The numbers in this table are calculated, not measured: density, volume per atom and formation energy for 8 crystals of space group I-4, from r2SCAN runs in VASP 6.6.1. Mean atomic mass comes straight from the formula, not from the calculations.

```
crystal	mean atomic mass (u)	density (g/cm³)	volume per atom (Å³)	formation energy (eV/atom)
ZnIn2Se4	87	5.3	27.462	-0.753
BeHgSn2As4	93	6.1	25.204	-0.131
ZnAgAsO4	45	5.1	14.632	-1.239
ZnIn2Te4	115	5.6	34.329	-0.504
AlIn2AsN4	48	5.7	14.143	-0.111
GaIn4As5	90	5.5	27.246	-0.401
ZnIn2S4	60	4.2	24.164	-0.821
HfSn5N8	63	6.9	15.135	-0.128
```

HfSn5N8 comes out with the highest density, 6.9 g/cm³. The lowest density belongs to ZnIn2S4, at 4.2 g/cm³. In most cases the crystal with the higher formation energy also has the higher density. Not every pair follows it. For AlIn2AsN4 the formation energy is -0.111 eV/atom and for BeHgSn2As4 it is -0.131 eV/atom, but the density of AlIn2AsN4 (5.7 g/cm³) is lower than that of BeHgSn2As4 (6.1 g/cm³).